Using PET-OMat-S in UPET, we calculated the formation energy and density of 9 crystals that contain antimony, and the results are listed below.

```
crystal,structure,formation energy (eV/atom),density (g/cm³)
Al4W4Bi3Sb,Imm2,0.4061,11.87
MnCu7Sb4,Amm2,0.0082,8.22
GaIn2TlSb4,Pm,-0.0498,5.80
In2CuAu2Sb,R3m,-0.0701,9.65
Co2Pd2BiSbAs2,Pmm2,-0.1527,9.37
InGeSbSe4,I-4m2,-0.2275,5.63
AlGa5SbP5,P3m1,-0.3606,4.06
FeSbS,P2_1/c,-0.3660,6.98
Y8BiSb3S6,P-6m2,-1.4837,4.87
```

The table spans density values from 4.06 g/cm³ for AlGa5SbP5 up to 11.87 g/cm³ for Al4W4Bi3Sb. On the whole, formation energy and density go together here: where the formation energy is higher, the density is usually higher too. Counterexample: MnCu7Sb4, formation energy 0.0082 eV/atom, density 8.22 g/cm³, against In2CuAu2Sb, formation energy -0.0701 eV/atom, density 9.65 g/cm³. The formation energy is higher for MnCu7Sb4, the density lower.